### Crystals that contain indium: minimum direct gap and volume per atom

For 15 crystals that contain indium, I give the minimum direct gap and volume per atom below. These are calculated values, obtained with RPBE as implemented in GPAW 26.7.0. Mean atomic masses come from the chemical formulas and are not part of the computed results.

\begin{tabular}{lrrrr}
\hline
crystal & structure & minimum direct gap (eV) & volume per atom (Å³) & mean atomic mass (u) \\
\hline
InB2N3 & Cm & 2.49 & 11.3 & 29.74 \\
Al2InP3 & P3m1 & 1.73 & 23.1 & 43.62 \\
AlInP2 & P3m1 & 1.45 & 24.0 & 50.94 \\
In2Ge2O7 & Fd-3m & 1.06 & 11.2 & 44.26 \\
In2CdSe4 & I-42m & 0.88 & 31.8 & 93.99 \\
Al5InAs6 & P3m1 & 0.87 & 25.1 & 58.27 \\
YInN2 & P3m1 & 0.81 & 17.5 & 57.94 \\
Al2InAs3 & I-4m2 & 0.80 & 26.0 & 65.59 \\
InP2N3 & Cm & 0.69 & 15.2 & 36.46 \\
Al2InAs3 & P3m1 & 0.63 & 26.0 & 65.59 \\
Al2InSb3 & I-4m2 & 0.52 & 32.8 & 89.01 \\
Ga2InN3 & Imm2 & 0.47 & 13.6 & 49.38 \\
InP & zinc blende & 0.44 & 27.1 & 72.90 \\
Al2InSb3 & P3m1 & 0.40 & 32.9 & 89.01 \\
AlIn3N4 & P-43m & 0.40 & 14.8 & 53.43 \\
\hline
\end{tabular}

On the whole, the volume per atom follows the mean atomic mass: a higher mean atomic mass mostly comes with a larger volume per atom. AlIn3N4 and Al2InP3 do not fit the tendency. With 53.43 u against 43.62 u, AlIn3N4 has the higher mean atomic mass, while its volume per atom of 14.8 Å³ is smaller than the 23.1 Å³ of Al2InP3.